Volume per atom and density for crystals that contain nitrogen

I ran PBEsol calculations in CP2K 2026.2 for 15 crystals that contain nitrogen, and the table gives the resulting volume per atom and density.

```
crystal            volume per atom (Å³)  density (g/cm³)
TiWN (P4/nmm)                      11.7             11.6
TaNbN2 (P-6)                       11.3             11.1
HfMoN2 (P-6)                       11.4             11.0
TaNbVC2N (Pm)                      10.9              9.2
HfTi3N4 (P-6m2)                     9.9              7.9
ZrTi3Nb2N6 (P3m1)                  10.2              6.8
InN (wurtzite)                     15.8              6.8
ScInN2 (Pmmm)                      12.0              6.5
Ti7MoN8 (P2/m)                      9.4              6.0
In6Sb2As2PN (Cm)                   27.5              5.7
In2B3PN4 (Imm2)                    10.5              5.5
Sc3GaIn2N6 (R3)                    14.2              5.1
GaAlN2 (P-4m2)                     11.1              4.7
Si2GeN4 (P2_1/m)                   11.3              3.9
ScB3N4 (P-43m)                      7.8              3.6
```

- In this set of crystals, the volume per atom and the density do not appear to be related in any clear way.
- For reference, the relation used here is density = mean atomic mass / volume per atom, where a mass in u divided by a volume in Å³, multiplied by 1.6605, gives g/cm³.
- TaNbN2 and GaAlN2 are practically equal in volume per atom (11.3 Å³, 11.1 Å³) yet differ clearly in density (11.1 g/cm³, 4.7 g/cm³).